Crystals of three elements compared by effective electron mass, minimum optical phonon frequency, effective hole mass and density

For 6 crystals of three elements, the effective electron mass, minimum optical phonon frequency, effective hole mass and density below were calculated with PBE+D3(BJ) in GPAW.

```
crystal   structure  electron mass (mₑ)  min. optical phonon at Γ (cm⁻¹)  hole mass (mₑ)  density (g/cm³)
GaIn3Se4         Cm                0.07                               41             0.1              5.4
Ga2TeSe         R3m                0.10                               49             0.2              5.3
Zn2PI           R3m                0.16                               46             0.2              4.8
SrSnO2         P4mm                0.43                              143             0.7              5.9
MoTeSe        P-3m1                0.54                               31             1.1              7.7
SnPbO2         P4mm                0.26                               97             1.8              8.0
```

- As a tendency, the density is higher where the effective hole mass is larger.
- Compare Zn2PI and GaIn3Se4: Zn2PI has the larger effective hole mass (0.2 mₑ, 0.1 mₑ), but the lower density (4.8 g/cm³, 5.4 g/cm³).
- At 8.0 g/cm³, the density of SnPbO2 is the highest. At 4.8 g/cm³, that of Zn2PI is the lowest.